This memo covers 10 crystals of three elements. Their elastic constant C12, maximum zone-centre phonon frequency without LO shift, elastic constant C13 and Debye temperature come from PET-OMat-S calculations run in UPET 0.3.1 and are given in the table that follows.

```
crystal    structure  C12 (GPa)  max. phonon at Γ, no LO shift (cm⁻¹)  C13 (GPa)  elastic Debye temperature (K)
In3Sb2P         P3m1       28.7                                 278.1      21.00                            205
Zn2SeS          P3m1       46.0                                 282.3      34.74                            301
In2Co3Te2       R-3m       51.8                                 313.6      44.56                            273
Sc7InN8         R-3m       99.9                                 632.2      90.12                            767
Al3Co4Si          R3      112.7                                 412.9     114.74                            542
ZnGeN2          R-3m      113.2                                 593.8      77.46                            488
Mn4FeCo3      P4/mmm      124.2                                 301.9     122.34                            502
VGaC2           P3m1      142.4                                 823.4      98.77                            472
ZrNb3N4         R-3m      189.0                                 505.0     230.17                            506
NbMoN2      P6_3/mmc      197.2                                 633.3     175.39                            771
```

In most rows, a higher maximum zone-centre phonon frequency without LO shift is paired with a higher elastic constant C12. Treat this as a tendency, not a rule. Sc7InN8 and Mn4FeCo3 go against this tendency. The maximum zone-centre phonon frequency without LO shift of Sc7InN8 (632.2 cm⁻¹) is higher than that of Mn4FeCo3 (301.9 cm⁻¹), yet its elastic constant C12 (99.9 GPa) is lower than the elastic constant C12 of Mn4FeCo3 (124.2 GPa). Compare Sc7InN8 (maximum zone-centre phonon frequency without LO shift 632.2 cm⁻¹) with NbMoN2 (maximum zone-centre phonon frequency without LO shift 633.3 cm⁻¹). The maximum zone-centre phonon frequency without LO shift is nearly the same, yet the elastic constant C12 is 99.9 GPa in one case and 197.2 GPa in the other.